### Minimum optical phonon frequency, entropy at 298 K and Young's modulus for a set of crystals of two elements

The table below lists the minimum optical phonon frequency, entropy at 298 K and Young's modulus of 9 crystals of two elements, all calculated with PET-OMAD-S in UPET 0.3.1.

```
crystal    structure  min. optical phonon at Γ (cm⁻¹)  entropy at 298 K (J/(K·mol of atoms))  Young's modulus (GPa)
HfW2     cubic Laves                            125.8                                   36.4                    216
AgMo3     Cu3Au type                            133.8                                   33.2                    216
Al2Se3          R-3c                            104.2                                   30.1                    103
TaC          WC type                            445.1                                   21.8                    333
YC2           I4/mmm                            313.7                                   19.3                    139
HfH2          I4/mmm                           1101.5                                   14.0                     86
PtP2            Pa-3                            115.0                                   22.3                    249
SiGe           P-6m2                             66.8                                   26.5                    115
FeS2            Pa-3                            199.8                                   17.5                    308
```

If you compare the Young's modulus with the minimum optical phonon frequency, you will not find a consistent pattern in this table. Of all the crystals here, TaC has the highest Young's modulus (333 GPa), while HfH2 has the lowest (86 GPa).